### Crystals of four elements and their calculated band gap and effective electron mass

The table below lists the band gap and effective electron mass of 10 crystals of four elements, which we calculate with AM05 in SIESTA 5.4.2. The calculations start from crystal structures relaxed with PBE.

| crystal | structure | band gap (eV) | electron mass (mₑ) |
|---|---|---|---|
| HfGe2SnO8 | I-4 | 1.935 | 0.25 |
| K2NbSbO6 | Fm-3m | 1.740 | 0.33 |
| Al2GaBN4 | Pm | 3.268 | 0.31 |
| Mg2ZnGeO4 | P4mm | 0.732 | 0.42 |
| Cd4TeSe2S | Cm | 0.488 | 0.07 |
| TiAl2PbO6 | I-42m | 0.999 | 1.46 |
| GaHgTeSe | C2 | 1.122 | 0.53 |
| AlGa2In2N5 | C222_1 | 0.765 | 0.11 |
| LaYAl2O6 | I-42m | 3.606 | 0.63 |
| Li3LaSeC | P3m1 | 1.642 | 0.72 |

LaYAl2O6 has the largest band gap in the table, 3.606 eV, and Cd4TeSe2S has the smallest, 0.488 eV. In this table, the band gap does not follow the effective electron mass in any clear way.